The table lists band gap, electron affinity and ionisation energy for 10 films that contain phosphorus, all computed with r2SCAN in GPAW. All structures had been relaxed with PBEsol before these runs.

\begin{tabular}{lrrrrr}
\hline
crystal & crystal structure & film & band gap (eV) & electron affinity (eV) & ionisation energy (eV) \\
\hline
Al2GaP3(100) & Imm2 & 3.9 Å & 2.5 & 3.673 & 6.15 \\
AlP(10-10) & wurtzite & 6.7 Å & 2.1 & 3.893 & 6.01 \\
Al2Ga3AsP4(010) & Cm & 3.9 Å & 2.2 & 3.696 & 5.93 \\
Al2GaAs2P(11-20) & P3m1 & 4.0 Å & 2.2 & 3.660 & 5.87 \\
Al2AsP(11-20) & R3m & 11.8 Å & 1.4 & 4.388 & 5.79 \\
Al2GaIn2P5(010) & Cm & 7.9 Å & 1.7 & 4.077 & 5.75 \\
BP(110) & zinc blende & 19.2 Å & 0.6 & 5.064 & 5.66 \\
GaIn4P5(100) & Imm2 & 8.2 Å & 1.6 & 3.931 & 5.49 \\
Ga2InAs2P(11-20) & P3m1 & 8.1 Å & 1.4 & 3.923 & 5.33 \\
In2SbP(11-20) & R3m & 6.6 Å & 0.5 & 4.535 & 5.04 \\
\hline
\end{tabular}

Where the band gap is larger, the electron affinity is mostly smaller. An exception: Al2GaIn2P5(010) has a larger band gap than Ga2InAs2P(11-20) (1.7 eV, 1.4 eV), and still its electron affinity is larger (4.077 eV, 3.923 eV). Split the table: the 6 crystals that contain aluminium average 2.0 eV in band gap, the others 1.0 eV. The largest band gap belongs to Al2GaP3(100) (2.5 eV) and the smallest to In2SbP(11-20) (0.5 eV).